Mean nearest-neighbour distance and effective hole mass of crystals that contain tungsten

This table covers 9 crystals that contain tungsten. The columns give mean nearest-neighbour distance and effective hole mass, calculated with optB88-vdW using SIESTA.

| crystal | structure | mean nearest-neighbour distance (Å) | hole mass (mₑ) |
|---|---|---|---|
| CrWO6 | Amm2 | 1.720 | 1.554 |
| Na4WMoO8 | F-43m | 1.970 | 4.243 |
| WMoO4 | P-6m2 | 2.052 | 0.497 |
| WMo3S8 | P-6m2 | 2.432 | 0.798 |
| WMoS4 | P-6m2 | 2.434 | 0.727 |
| WS2 | P6_3/mmc | 2.435 | 0.690 |
| WS2 | R3m | 2.437 | 0.668 |
| W3Te4S2 | P1 | 2.582 | 1.166 |
| WMoTe4 | Cc | 2.767 | 1.327 |

The largest mean nearest-neighbour distance belongs to WMoTe4. The smallest belongs to CrWO6. Between the mean nearest-neighbour distance and the effective hole mass, this table shows no clear connection.